**Minimum direct gap and ionisation energy across films that contain carbon**

We look at 14 films that contain carbon. Their minimum direct gap and ionisation energy were calculated with HSE06@PBE. The code was GPAW. The crystal structures were relaxed beforehand with r2SCAN.

<table>
<tr><th>crystal</th><th>crystal structure</th><th>film</th><th>minimum direct gap (eV)</th><th>ionisation energy (eV)</th></tr>
<tr><td>Cs2PtC2(11-20)</td><td>P-3m1</td><td>8.6 Å</td><td>1.62</td><td>2.81</td></tr>
<tr><td>Rb2PtC2(11-20)</td><td>P-3m1</td><td>8.2 Å</td><td>1.33</td><td>3.06</td></tr>
<tr><td>Rb2PdC2(11-20)</td><td>P-3m1</td><td>8.0 Å</td><td>1.93</td><td>3.56</td></tr>
<tr><td>Na2PdC2(11-20)</td><td>P-3m1</td><td>4.5 Å</td><td>2.31</td><td>3.87</td></tr>
<tr><td>Al4CO4(110)</td><td>Cmc2_1</td><td>9.6 Å</td><td>0.99</td><td>4.76</td></tr>
<tr><td>SnC(110)</td><td>zinc blende</td><td>10.8 Å, H-capped</td><td>2.40</td><td>4.89</td></tr>
<tr><td>GeSiC2(100)</td><td>P-4m2</td><td>7.9 Å, H-capped</td><td>3.17</td><td>5.30</td></tr>
<tr><td>SiC(10-10)</td><td>wurtzite</td><td>13.3 Å, H-capped</td><td>3.99</td><td>5.51</td></tr>
<tr><td>Al2CO(11-20)</td><td>P-6m2</td><td>8.6 Å</td><td>3.58</td><td>5.73</td></tr>
<tr><td>CsCSN(100)</td><td>Pnma</td><td>4.1 Å</td><td>5.18</td><td>6.58</td></tr>
<tr><td>KCSN(010)</td><td>Pbcm</td><td>9.9 Å</td><td>5.31</td><td>6.66</td></tr>
<tr><td>LiC(100)</td><td>Immm</td><td>7.3 Å</td><td>4.89</td><td>6.88</td></tr>
<tr><td>MgC2(001)</td><td>I4/mmm</td><td>16.9 Å</td><td>3.56</td><td>7.59</td></tr>
<tr><td>CO2(100)</td><td>P4_12_12</td><td>8.1 Å</td><td>6.92</td><td>9.62</td></tr>
</table>

Crystals with a higher ionisation energy mostly have a larger minimum direct gap as well. MgC2(001) and CsCSN(100) are one exception. The ionisation energy of MgC2(001) is higher (7.59 eV against 6.58 eV). But its minimum direct gap is smaller (3.56 eV against 5.18 eV). The minimum direct gap ranges from 0.99 eV for Al4CO4(110) to 6.92 eV for CO2(100).